Here are 9 crystals of space group Fddd. We calculated their mean nearest-neighbour distance, formation energy and density with SevenNet-l3i5, using SevenNet. One column doesn't come from the calculations: the mean atomic mass. You get that from the formula.

```
crystal	mean nearest-neighbour distance (Å)	formation energy (eV/atom)	mean atomic mass (u)	density (g/cm³)
HfSi2	2.667	-0.535	78.22	8.08
Al2Ru	2.589	-0.738	51.68	6.10
K2NbAgS4	2.612	-1.021	50.90	2.90
ZrSi2	2.657	-0.568	49.13	4.85
Co2B	2.112	-0.276	42.89	8.16
TiSi2	2.540	-0.581	34.68	4.06
Na2TeO4	1.988	-1.359	33.94	3.48
Na2SeO4	1.875	-1.360	26.99	3.06
Na2SO4	1.744	-1.820	20.29	2.56
```

Now compare the mean nearest-neighbour distance with the mean atomic mass. A larger mean nearest-neighbour distance mostly comes with a higher mean atomic mass. The trend isn't perfect. Compare ZrSi2 with Al2Ru. Mean nearest-neighbour distance: 2.657 Å and 2.589 Å. Mean atomic mass: 49.13 u and 51.68 u. So ZrSi2 has the larger mean nearest-neighbour distance, but its mean atomic mass is lower.